We calculated the Debye temperature and maximum zone-centre phonon frequency without LO shift of 13 crystals of space group Imm2. The method was MACE-MPA-0. The program was MACE 0.3.16. The results are collected in the table below. The average atomic mass is given for reference. It follows from the formula of each crystal.

| crystal | elastic Debye temperature (K) | max. phonon at Γ, no LO shift (cm⁻¹) | mean atomic mass (u) |
|---|---|---|---|
| Hf2Ti2AlN5 | 602.4 | 563.51 | 54.97 |
| TaCrN2 | 529.1 | 493.09 | 65.24 |
| AlGaBP3 | 468.4 | 487.75 | 33.41 |
| ZrHfMoN3 | 440.1 | 657.41 | 67.95 |
| Co3Pd | 430.0 | 245.21 | 70.80 |
| TaNbCS | 425.0 | 386.30 | 79.48 |
| SrGe6N8 | 422.6 | 770.72 | 42.36 |
| NiPtMo | 410.9 | 193.08 | 116.57 |
| TiNbMo2 | 367.0 | 246.45 | 83.17 |
| PdPtW | 367.0 | 185.75 | 161.78 |
| Zn6CuO7 | 361.8 | 500.48 | 40.56 |
| GaIn2B2Sb5 | 208.7 | 445.13 | 92.98 |
| GaIn2Sb3 | 198.7 | 195.63 | 110.77 |

A pattern appears when we sort by mean atomic mass. As the mean atomic mass becomes higher, the maximum zone-centre phonon frequency without LO shift mostly becomes lower. Some crystals may break the pattern. The trend has exceptions, and ZrHfMoN3 and AlGaBP3 are one example. ZrHfMoN3 has a higher mean atomic mass than AlGaBP3 (67.95 u versus 33.41 u). Still, the maximum zone-centre phonon frequency without LO shift of ZrHfMoN3 is higher (657.41 cm⁻¹ versus 487.75 cm⁻¹). GaIn2B2Sb5 and Co3Pd give a further exception. Look first at the mean atomic mass. GaIn2B2Sb5 has 92.98 u, and Co3Pd has 70.80 u. Now look at the maximum zone-centre phonon frequency without LO shift. GaIn2B2Sb5 has 445.13 cm⁻¹, and Co3Pd has 245.21 cm⁻¹. So the maximum zone-centre phonon frequency without LO shift of GaIn2B2Sb5 is higher, even though its mean atomic mass is higher.